Table of surface energy and band gap for films with (10-10) faces

Here are 11 films with (10-10) faces. The columns show surface energy and band gap. These are calculated values. The method is r2SCAN, and the program is GPAW 26.7.0.

| crystal | crystal structure | film | surface energy (J/m²) | band gap (eV) |
|---|---|---|---|---|
| RhPb(10-10) | P6/mmm | 16.4 Å | 1.092 | 0.000 |
| NiAs(10-10) | NiAs type | 9.4 Å | 0.940 | 0.000 |
| ZnS(10-10) | wurtzite | 13.1 Å | 0.500 | 2.787 |
| Mg2Sc(10-10) | P6_3/mmc | 11.1 Å | 0.914 | 0.000 |
| NiSe(10-10) | NiAs type | 15.8 Å | 0.530 | 0.000 |
| KAgBr2(10-10) | P-3m1 | 14.7 Å | 0.167 | 2.628 |
| VMoN2(10-10) | P-3m1 | 7.2 Å | 2.308 | 0.000 |
| HgTe(10-10) | wurtzite | 4.0 Å | 0.131 | 1.221 |
| CsCdBr3(10-10) | P6_3/mmc | 6.6 Å | 0.099 | 3.897 |
| InAs(10-10) | wurtzite | 11.2 Å | 0.501 | 0.871 |
| AlP(10-10) | wurtzite | 16.7 Å | 0.915 | 2.154 |

The surface energy tends to go against the band gap. Crystals whose band gap is larger mostly have a surface energy that is lower. ZnS(10-10) and HgTe(10-10) break this trend. ZnS(10-10) has the larger band gap of the two, 2.787 eV against 1.221 eV. Yet its surface energy is higher: 0.500 J/m² against 0.131 J/m².

A further exception follows. For AlP(10-10), the band gap is 2.154 eV. For NiSe(10-10), it is 0.000 eV. So AlP(10-10) has the larger band gap. But the surface energy of AlP(10-10) is higher, at 0.915 J/m² against 0.530 J/m² for NiSe(10-10). Among these crystals, VMoN2(10-10) has the highest surface energy. CsCdBr3(10-10) has the lowest one.